We calculated the Poisson's ratio, formation energy and bulk modulus for 10 crystals of space group R-3m, using PET-OMAD-S in UPET, and collected the results in the table that follows.

```json
[
  {"crystal": "GaInSe2", "Poisson's ratio": 0.321, "formation energy (eV/atom)": -0.4057, "bulk modulus (GPa)": 51},
  {"crystal": "GeBiTe2", "Poisson's ratio": 0.344, "formation energy (eV/atom)": -0.0912, "bulk modulus (GPa)": 52},
  {"crystal": "ScAlBi2", "Poisson's ratio": 0.333, "formation energy (eV/atom)": -0.1699, "bulk modulus (GPa)": 57},
  {"crystal": "GaP", "Poisson's ratio": 0.255, "formation energy (eV/atom)": -0.2818, "bulk modulus (GPa)": 73},
  {"crystal": "CuSbS2", "Poisson's ratio": 0.382, "formation energy (eV/atom)": -0.1673, "bulk modulus (GPa)": 86},
  {"crystal": "Sc2TiB6", "Poisson's ratio": 0.124, "formation energy (eV/atom)": -0.9707, "bulk modulus (GPa)": 201},
  {"crystal": "TiAl2B6", "Poisson's ratio": 0.209, "formation energy (eV/atom)": -0.3839, "bulk modulus (GPa)": 219},
  {"crystal": "ScTaC2", "Poisson's ratio": 0.200, "formation energy (eV/atom)": -0.7638, "bulk modulus (GPa)": 225},
  {"crystal": "Ti2TaB6", "Poisson's ratio": 0.132, "formation energy (eV/atom)": -1.0244, "bulk modulus (GPa)": 242},
  {"crystal": "CuIr", "Poisson's ratio": 0.312, "formation energy (eV/atom)": 0.0776, "bulk modulus (GPa)": 259}
]
```

- Looking across the table, a higher Poisson's ratio tends to come with a higher formation energy.
- The tendency does not hold for every pair. GaInSe2 has the higher Poisson's ratio (0.321 against 0.255 for GaP), yet its formation energy of -0.4057 eV/atom is lower than that of GaP, at -0.2818 eV/atom.
- The mean formation energy is -0.7930 eV/atom for the 3 crystals that contain boron and -0.2574 eV/atom for all the rest.
- CuIr comes out with the highest formation energy in the table, 0.0776 eV/atom, while Ti2TaB6 has the lowest, -1.0244 eV/atom.